Crystals of space group I-42d that contain antimony: formation energy, band gap and lattice parameter c

Here we list formation energy, band gap and lattice parameter c for 8 crystals of space group I-42d that contain antimony. The calculations used PBEsol and were run in the unnamed plane-wave code. Note on mean atomic mass: it is derived from the formula alone.

```
crystal     formation energy (eV/atom)  band gap (eV)  c (Å)  mean atomic mass (u)
Ga2SbP                          -0.237          0.783  11.45                  73.0
MgSiSb2                         -0.019          0.870  11.73                  74.0
GaAlSb2                         -0.119          0.741  12.27                  85.1
MgGeSb2                         -0.037          0.300  12.08                  85.1
ZnGeSb2                          0.027          0.000  12.11                  95.4
Ti2GaPt2Sb                      -0.846          0.737  12.08                 112.9
Hf2AlPt2Sb                      -0.989          1.014  12.46                 149.3
Hf2InPt2Sb                      -0.910          0.887  12.65                 164.0
```

The table shows a trend. Where the mean atomic mass is higher, the lattice parameter c is mostly larger. The trend does not hold for Ti2GaPt2Sb and GaAlSb2. Mean atomic mass: 112.9 u for Ti2GaPt2Sb, 85.1 u for GaAlSb2. Lattice parameter c: 12.08 Å for Ti2GaPt2Sb, 12.27 Å for GaAlSb2. So Ti2GaPt2Sb has the higher mean atomic mass, but its lattice parameter c is smaller. The lattice parameter c is largest for Hf2InPt2Sb and smallest for Ga2SbP. The values are 12.65 Å and 11.45 Å. The 3 crystals that contain platinum have a mean lattice parameter c of 12.40 Å. The others have a mean of 11.93 Å.